The minimum direct gaps in the following table are calculated values. They were obtained with r2SCAN in VASP for 10 crystals that contain lead. The crystal structures were relaxed beforehand with PBE, a different method from the one used for these calculations. Keep in mind that the mean atomic mass is given by the formula. It is not an output of the calculations. Calculations of this kind do not tell us whether all of these crystals can be made. Some of them exist only on paper.

```
crystal               minimum direct gap (eV)  mean atomic mass (u)
HfTiPb2O6 (Pmm2)                         2.77                 73.68
Sr2ZrPbO6 (Pmm2)                         1.61                 56.97
Rb2SrPbBr6 (P2_1/c)                      3.06                 94.52
Mg2Pb (antifluorite)                     0.43                 85.27
ZrTi2Pb3O9 (Pmm2)                        2.74                 63.50
PbSbAsO6 (P312)                          2.83                 55.54
ZrHfPb2O6 (P4/mmm)                       2.79                 78.01
ScPb2BiO6 (P4/mmm)                       0.22                 76.43
CsSnPbBr5 (Fmmm)                         3.04                107.29
SnPbO2 (R3m)                             1.59                 89.48
```

The mean atomic mass does not follow the minimum direct gap in any clear way here. With 3.06 eV, the minimum direct gap of Rb2SrPbBr6 is the largest in this table. The minimum direct gap of ScPb2BiO6, 0.22 eV, is the smallest. A close minimum direct gap does not mean a close mean atomic mass. For Sr2ZrPbO6, the minimum direct gap is 1.61 eV and the mean atomic mass 56.97 u, for SnPbO2 the minimum direct gap is 1.59 eV and the mean atomic mass 89.48 u.